Each of the 13 crystals that contain sulfur in this table has its band gap and volume per atom from an LDA calculation run in SIESTA 5.4.2.

| crystal | structure | band gap (eV) | volume per atom (Å³) |
|---|---|---|---|
| Sb2TeSeS | Pm | 0.22 | 26.90 |
| Ge4Te2SeS | Pm | 0.33 | 24.19 |
| AlAuTeS | R3m | 0.00 | 24.48 |
| SnSeS | C2/m | 0.44 | 23.50 |
| TiWSeS3 | P3m1 | 0.00 | 17.82 |
| Zn4Te2SeS | P3m1 | 0.48 | 24.20 |
| Zn3SeS2 | Imm2 | 1.90 | 19.98 |
| ZnCd3S4 | Cm | 1.31 | 22.70 |
| ZnPbSeS | R3m | 0.33 | 26.45 |
| Cd5Te2SeS2 | R3m | 0.00 | 27.65 |
| NbSeS | P6_3mc | 0.00 | 19.85 |
| Ba3CaRu2S9 | P-3m1 | 0.00 | 22.18 |
| Al2S3 | R-3c | 2.29 | 16.90 |

Knowing the band gap of a crystal here says little about its volume per atom.